This step of the workflow collects the Young's modulus, maximum zone-centre phonon frequency without LO shift, minimum optical phonon frequency and bulk modulus of 9 crystals that contain magnesium, each calculated with MACE-MPA-0 using MACE 0.3.16.

| crystal | Young's modulus (GPa) | max. phonon at Γ, no LO shift (cm⁻¹) | min. optical phonon at Γ (cm⁻¹) | bulk modulus (GPa) |
|---|---|---|---|---|
| CaMg4Sc (F-43m) | 57.48 | 303.76 | 92.92 | 36 |
| MgHg3Se4 (Pm) | 35.76 | 246.05 | 18.88 | 40 |
| BaMgS2 (R-3m) | 54.04 | 258.39 | 103.94 | 53 |
| Mg3Hg5O8 (Pm) | 53.39 | 529.82 | 16.80 | 86 |
| CaMgNb2P4 (P4/mmm) | 132.75 | 420.18 | -86.21 | 90 |
| MgVO3 (Cmcm) | 90.09 | 939.30 | 98.88 | 102 |
| Mg2Ga3InO8 (R-3m) | 182.64 | 631.57 | 100.70 | 153 |
| MgTi4MnO8 (F-43m) | 92.45 | 605.85 | 103.17 | 157 |
| MgCu3O4 (P4/mmm) | 105.82 | 420.56 | 92.36 | 164 |

Across most of the table, the crystals with a higher Young's modulus are also the ones with a higher bulk modulus. This does not hold for CaMg4Sc and Mg3Hg5O8. Although CaMg4Sc has the higher Young's modulus of the two (57.48 GPa against 53.39 GPa), its bulk modulus is lower, at 36 GPa against 86 GPa. Looking at the Young's modulus column, Mg2Ga3InO8 comes out on top with 182.64 GPa and MgHg3Se4 at the bottom with 35.76 GPa. Negative entries in the phonon frequency table represent imaginary frequencies. Where such a value appears, the structure is not stable in the form given.